Below are 9 films that contain hafnium with their mean nearest-neighbour distance and minimum direct gap, all computed at the PBEsol level using Quantum ESPRESSO.

| crystal | crystal structure | film | mean nearest-neighbour distance (Å) | minimum direct gap (eV) |
|---|---|---|---|---|
| HfSiO4(110) | F-43m | 5.8 Å | 1.6706 | 1.0 |
| HfTiO4(110) | I4_1/amd | 4.8 Å | 1.8752 | 3.2 |
| Hf3W2O10(001) | – | 8 Å, W at the surface | 1.9296 | 0.4 |
| ZrHfO4(001) | P2_1/c | 5.4 Å | 1.9621 | 3.6 |
| Hf2N2O(101) | I4/mmm | 11.2 Å | 2.0051 | 2.8 |
| Sr2HfTiO6(100) | I4/m | 8.4 Å | 2.0378 | 3.0 |
| HfO2(001) | Pbca | 15.1 Å | 2.0472 | 3.4 |
| Hf2AgN3(11-20) | R-3m | 8.2 Å | 2.0578 | 1.0 |
| HfSO(001) | P2_13 | 8.4 Å | 2.1429 | 2.4 |

Within this set, minimum direct gap and mean nearest-neighbour distance appear unrelated. In this set, the mean nearest-neighbour distance is largest for HfSO(001) (2.1429 Å) and smallest for HfSiO4(110) (1.6706 Å).